Set out below are the effective electron mass, density and lattice parameter a of 9 crystals of space group P-6m2 that contain sulfur. Every value was calculated with GPAW, using PBE+D3(BJ).

| crystal | electron mass (mₑ) | density (g/cm³) | a (Å) |
|---|---|---|---|
| Al4Se3S | 0.68 | 3.3 | 3.687 |
| In4Se3S | 0.08 | 5.4 | 3.988 |
| GaInSeS | 0.12 | 4.8 | 3.808 |
| Ga2SeS | 0.16 | 4.5 | 3.696 |
| MoSeS | 0.65 | 6.2 | 3.209 |
| Ga4SeS3 | 0.18 | 4.2 | 3.650 |
| In2SeS | 0.10 | 5.1 | 3.950 |
| WMo3Se2S6 | 0.59 | 6.4 | 3.180 |
| GaInS2 | 0.16 | 4.3 | 3.733 |

Of the crystals in the table, WMo3Se2S6 has the highest density, at 6.4 g/cm³, and Al4Se3S the lowest, at 3.3 g/cm³. As far as these crystals are concerned, the density and the effective electron mass seem to vary independently.